The density, volume per atom and band gap of 8 crystals that contain tellurium follow, all computed in VASP with PBE+D3(BJ).

| crystal | structure | density (g/cm³) | volume per atom (Å³) | band gap (eV) |
|---|---|---|---|---|
| HgZnTe2 | P3m1 | 6.86 | 31.56 | 0.00 |
| In4Te2SeS | Cm | 5.43 | 31.54 | 0.34 |
| Bi2As2Te5Se | P2/m | 7.16 | 29.78 | 0.00 |
| Al2Bi2Te3 | R-3m | 7.14 | 28.38 | 0.00 |
| Ga6In2Te3Se5 | P3m1 | 5.34 | 27.73 | 0.33 |
| Ga8Te3Se3S2 | P3m1 | 5.01 | 25.74 | 0.25 |
| GaSbTeSe2 | C2/m | 6.21 | 25.50 | 0.00 |
| Mo2TeS3 | Cm | 6.04 | 19.04 | 0.63 |

Across the table, densities and band gaps mostly move in opposite directions. Compare Mo2TeS3 with Ga8Te3Se3S2: the density of Mo2TeS3 is higher at 6.04 g/cm³ (against 5.01 g/cm³), but its band gap of 0.63 eV is larger than the 0.25 eV of Ga8Te3Se3S2. Averaged over the 3 crystals that contain sulfur, the band gap is 0.41 eV. The others average 0.07 eV.